For 7 crystals that contain selenium I ran r2SCAN+rVV10 calculations in VASP. The table gives the resulting band gap and volume per atom. Unlike the other columns, the mean atomic mass needs no calculation. The formula gives it.

| crystal | structure | mean atomic mass (u) | band gap (eV) | volume per atom (Å³) |
|---|---|---|---|---|
| Sn2TeSe | P2_1/m | 111.0 | 0.6 | 29.8 |
| Bi2Se3 | Pnma | 131.0 | 1.3 | 28.4 |
| GePbSe2 | P4mm | 109.4 | 0.2 | 26.2 |
| TiSe5 | Cmcm | 73.8 | 0.0 | 24.4 |
| WMoTeSe3 | P3m1 | 107.4 | 0.9 | 21.9 |
| WMoSe4 | P3m1 | 99.3 | 0.0 | 20.4 |
| PtSeS | P3m1 | 102.0 | 0.3 | 20.0 |

Crystals with a larger band gap mostly have a higher mean atomic mass too. WMoTeSe3 and Sn2TeSe go against this. WMoTeSe3 has the larger band gap (0.9 eV against 0.6 eV), yet its mean atomic mass is lower: 107.4 u against 111.0 u.